For 16 crystals of space group I4/mmm, the degree of spin polarisation near the Fermi level and net spin moment per atom were calculated with LDA (VWN) using FLEUR, and the results are given below. These calculations were performed on structures that had already been relaxed at the PBEsol level.

\begin{tabular}{lrr}
\hline
crystal & degree of spin polarisation (\%) & net moment per atom (μB) \\
\hline
Nd2CuO4 & 97.5 & 0.802 \\
Pr2CuO4 & 97.4 & 0.497 \\
Co2NiAg & 77.0 & 0.964 \\
CoAg2 & 75.5 & 0.549 \\
Ce2CuO4 & 73.5 & 0.172 \\
Co2NiCu & 70.8 & 0.930 \\
Ni2Cu & 68.0 & 0.298 \\
Fe3Ni2 & 67.5 & 1.796 \\
VRh2Sn & 66.7 & 0.282 \\
Co2NiPt & 65.9 & 1.106 \\
Fe3Pd2 & 62.5 & 1.799 \\
CoCu2 & 59.0 & 0.505 \\
ZrFe2Sn2 & 52.2 & 0.978 \\
HfCo2Pt2 & 50.0 & 0.605 \\
Ni3Cu4 & 37.9 & 0.102 \\
GdRu2Si2 & 12.4 & 1.418 \\
\hline
\end{tabular}

When the crystals are ordered by degree of spin polarisation near the Fermi level, the values of the net spin moment per atom show no clear trend. When the table is divided into the 3 crystals that contain iron and the rest, mean values of the net spin moment per atom of 1.524 μB and 0.633 μB are found. The largest net spin moment per atom in the table is found for Fe3Pd2 (1.799 μB), the smallest for Ni3Cu4 (0.102 μB). Although the degree of spin polarisation near the Fermi level is almost equal for VRh2Sn and Co2NiPt, at 66.7 % and 65.9 %, the net spin moment per atom differs markedly: 0.282 μB for VRh2Sn against 1.106 μB for Co2NiPt.